Data set of titanium-doped crystals: gap between filled and empty levels, maximum atomic spin moment, distance to the site's neighbours and change in volume per atom

This table lists the gap between filled and empty levels, maximum atomic spin moment, distance to the site's neighbours and change in volume per atom of 10 titanium-doped crystals. All values were calculated with r2SCAN+D3(BJ) in the unnamed code.

| crystal | crystal structure | defect | gap between filled and empty levels (eV) | max. spin moment of an atom (μB) | mean distance to neighbours (Å) | change in volume (%) |
|---|---|---|---|---|---|---|
| InBi3Se6 | Cm | Ti-doped, cell of 30 atoms | 0.33 | 0.90 | 2.6791 | -2.121 |
| Bi3SbTe3Se3 | Cm | Ti-doped, cell of 30 atoms | 0.35 | 0.84 | 2.7844 | -1.802 |
| In2Si2O7 | C2/m | Ti-doped, cell of 44 atoms | 0.45 | 0.76 | 2.0756 | -1.102 |
| Ba2LaTaO6 | R-3 | Ti-doped, cell of 40 atoms | 0.00 | 0.14 | 1.9743 | -0.945 |
| Mg3Nb6O11 | P-3m1 | Ti-doped, cell of 40 atoms | 0.00 | 0.22 | 2.0717 | -0.769 |
| Sb2TeSe2 | R3m | Ti-doped, cell of 35 atoms | 0.15 | 0.89 | 2.7578 | -0.516 |
| K3TaO8 | I-42m | Ti-doped, cell of 48 atoms | 0.11 | 0.11 | 1.9914 | -0.452 |
| Al2PBrCl2 | P2/m | Ti-doped, cell of 24 atoms | 0.76 | 0.75 | 2.4324 | -0.208 |
| ZnS | P6_3mc | Ti-doped, cell of 48 atoms | 0.69 | 1.48 | 2.4249 | 0.795 |
| ZnTe | zinc blende | Ti-doped, cell of 32 atoms | 1.09 | 1.62 | 2.7441 | 1.151 |

Across the table, a larger maximum atomic spin moment tends to go with a larger distance to the site's neighbours. Ti-doped ZnS and Ti-doped Bi3SbTe3Se3 are an example where the tendency fails: the maximum atomic spin moment of Ti-doped ZnS is larger (1.48 μB against 0.84 μB), and still its distance to the site's neighbours, 2.4249 Å, is smaller than the 2.7844 Å found for Ti-doped Bi3SbTe3Se3. Ti-doped Bi3SbTe3Se3 has the largest distance to the site's neighbours in the table, at 2.7844 Å. The smallest distance to the site's neighbours belongs to Ti-doped Ba2LaTaO6, at 1.9743 Å.